For 11 point defects in crystals that contain silver we compute the distance to the site's neighbours and change in volume per atom with PET-MAD-S 1.6 in UPET 0.3.1. The table gives the values.

```
crystal,crystal structure,defect,mean distance to neighbours (Å),change in volume (%)
Al5Ag,C2/m,"Ga-doped, cell of 36 atoms",2.845,0.14
Ag5Pb2O6,P-31m,"Al-doped, cell of 26 atoms",1.966,-6.41
LiAg3,I4/mmm,4.17% Ni,2.781,-1.60
AgO,P4_2/mmc,25% N,2.087,-1.72
AlAgSeS,Cc,12.5% Si,2.238,-0.67
AlAgTe2,Pm,25% Cd,2.896,1.29
Mg2Ag,I4/mmm,"In-doped, cell of 27 atoms",3.172,0.44
TiAg,P4/nmm,12.5% In,2.940,0.74
In3AgP2Se2,P-4m2,"Si-doped, cell of 32 atoms",2.536,0.43
AgReO4,I4_1/a,12.5% Pb,2.608,1.83
CuAg2Sn,P2_1/m,"25% Pb, −1.2% biaxial strain in the (001) plane",3.184,12.69
```

- Among the crystals, CuAg2Sn with 25% Pb reaches the largest change in volume per atom with 12.69 %, while Al-doped Ag5Pb2O6 shows the smallest change in volume per atom with -6.41 %.
- Sorting by change in volume per atom, we find that the distance to the site's neighbours mostly rises along with it.
- A comparison of AgReO4 with 12.5% Pb and In-doped Mg2Ag runs against this tendency. AgReO4 with 12.5% Pb has the larger change in volume per atom of the two (1.83 % against 0.44 %), while its distance to the site's neighbours (2.608 Å) is smaller than that of In-doped Mg2Ag (3.172 Å).
- Another exception concerns Si-doped In3AgP2Se2 and LiAg3 with 4.17% Ni. The change in volume per atom of Si-doped In3AgP2Se2 reaches 0.43 %, while that of LiAg3 with 4.17% Ni is -1.60 %, but the distance to the site's neighbours of Si-doped In3AgP2Se2 is smaller at 2.536 Å compared with 2.781 Å for LiAg3 with 4.17% Ni.